This table brings together the band gaps of 9 crystals of space group P1 that contain oxygen. The numbers come from calculations with HSE06 in VASP. Before these calculations, all structures had been relaxed with PBEsol. Unlike the other columns, the mean atomic mass is taken straight from the formula.

| crystal | mean atomic mass (u) | band gap (eV) |
|---|---|---|
| La8Se3S5O4 | 78.62 | 3.095 |
| ZrHf2TiO8 | 52.01 | 4.534 |
| Y2TaNbO8 | 48.30 | 4.237 |
| HfSiGe2N4O2 | 43.99 | 4.618 |
| K4Zn3CdO6 | 40.07 | 2.732 |
| SiGe2SnO8 | 35.00 | 5.165 |
| Ba3GeSnB6O16 | 34.23 | 5.258 |
| ZrTi2Si3O12 | 25.73 | 5.887 |
| NaLi3B4O8 | 13.44 | 6.688 |

Crystals with a larger band gap mostly have a lower mean atomic mass, though the trend is not strict. Not every crystal fits, though. ZrHf2TiO8 has a band gap of 4.534 eV against 2.732 eV for K4Zn3CdO6, but its mean atomic mass, at 52.01 u, is higher than the 40.07 u of K4Zn3CdO6. Among these crystals, NaLi3B4O8 has the largest band gap, at 6.688 eV, while K4Zn3CdO6 has the smallest band gap, at 2.732 eV.